# The mean nearest-neighbour distance and surface energy of films that contain sulfur

The table below lists the mean nearest-neighbour distance and surface energy of 6 films that contain sulfur, all calculated with PET-MAD-S 1.6 in UPET 0.3.1.

```
crystal	crystal structure	film	mean nearest-neighbour distance (Å)	surface energy (J/m²)
GaInS3(001)	C2/m	14.0 Å	2.35	0.810
CdS(110)	rock salt	13.4 Å	2.65	0.809
BaS(001)	rock salt	16.1 Å	3.15	0.383
CdPbSeS(11-20)	R3m	6.1 Å	2.58	0.382
Pb2SeS(110)	P4/mmm	9.0 Å	2.94	0.308
HgS(110)	zinc blende	12.5 Å	2.49	0.228
```

One looks in vain here for a clear link between the mean nearest-neighbour distance and the surface energy. The highest surface energy in the table belongs to GaInS3(001) (0.810 J/m²), the lowest to HgS(110) (0.228 J/m²).